For 13 films that contain nitrogen I calculated the electron affinity, ionisation energy, band gap and surface energy with PBEsol, using the unnamed code. The results are in the table.

```
crystal           crystal structure    film  electron affinity (eV)  ionisation energy (eV)  band gap (eV)  surface energy (J/m²)
HC2N3(110)                   Cmc2_1   7.7 Å                    3.59                   6.603           3.02                   0.40
ZnCN2(110)                    I-42d   9.3 Å                    2.95                   6.183           3.23                   0.36
Al2GaIn3N6(010)                  Cm  14.9 Å                    4.46                   5.202           0.74                   1.55
Ga5AsP3N(100)                  Imm2   7.5 Å                    4.51                   4.946           0.44                   0.78
MgGeN2(100)                  Pna2_1  11.0 Å                    3.50                   4.890           1.39                   1.75
La2SeNF(110)                   C2/m  11.4 Å                    2.65                   4.522           1.87                   0.88
AlGaAsN(11-20)                 P3m1  10.6 Å                    4.19                   4.484           0.30                  -0.10
Sc2AlInN4(11-20)               R-3m   6.3 Å                    3.49                   4.200           0.71                   2.22
ScAlN2(110)                  P4/mmm  10.7 Å                    2.45                   3.676           1.23                   1.15
Sc4AlInN6(010)                 C2/m   9.4 Å                    2.62                   3.573           0.96                   2.67
Sc3AlN4(010)                   C2/m   6.2 Å                    2.56                   3.538           0.97                   2.64
Y3AlN4(11-20)                  R-3m   8.3 Å                    2.46                   2.976           0.52                   2.10
Ba2ZnAsN(010)                P2_1/m   8.3 Å                    2.15                   2.936           0.79                   0.76
```

As a rule in this table, a larger electron affinity goes together with a higher ionisation energy. AlGaAsN(11-20) and ZnCN2(110) go against this. AlGaAsN(11-20) has the larger electron affinity of the two, 4.19 eV compared with 2.95 eV, but its ionisation energy, 4.484 eV, is lower than the 6.183 eV of ZnCN2(110). The ionisation energy ranges from 2.936 eV for Ba2ZnAsN(010) to 6.603 eV for HC2N3(110). I split the table: the 7 crystals that contain aluminium average 3.950 eV in ionisation energy, the remaining ones 5.013 eV.